**Crystals of three elements: calculated longitudinal speed of sound and mean nearest-neighbour distance**

This table gives the longitudinal speed of sound and mean nearest-neighbour distance of 8 crystals of three elements, as obtained from MACE-MPA-0 calculations carried out in MACE. The column with the mean atomic mass contains no calculated values. These follow from the formula of each crystal.

```
crystal    structure  longitudinal speed of sound (km/s)  mean atomic mass (u)  mean nearest-neighbour distance (Å)
GeSn2Pb3          Cm                               2.448                155.27                               2.7804
Cu3PTe4        I-42m                               3.471                 91.50                               2.5677
CrMo5Si2       P-4m2                               7.093                 73.49                               2.4884
Si3Ge3Sn2         Pc                               4.859                 67.45                               2.4663
NaGaSe2        I-42d                               3.193                 62.66                               2.5595
Al2Co9Ge      P4/mmm                               5.500                 54.75                               2.5123
VMoP2           Imm2                               7.684                 52.21                               2.3896
LaNbO4          P2/c                               5.774                 49.30                               2.0149
```

In most cases, a higher longitudinal speed of sound goes together with a smaller mean nearest-neighbour distance. A comparison of Cu3PTe4 with NaGaSe2 runs against this tendency: Cu3PTe4 has a higher longitudinal speed of sound (3.471 km/s against 3.193 km/s), and yet its mean nearest-neighbour distance, 2.5677 Å, is larger than the 2.5595 Å of NaGaSe2. The highest longitudinal speed of sound in the table belongs to VMoP2, with 7.684 km/s, and the lowest longitudinal speed of sound to GeSn2Pb3, with 2.448 km/s.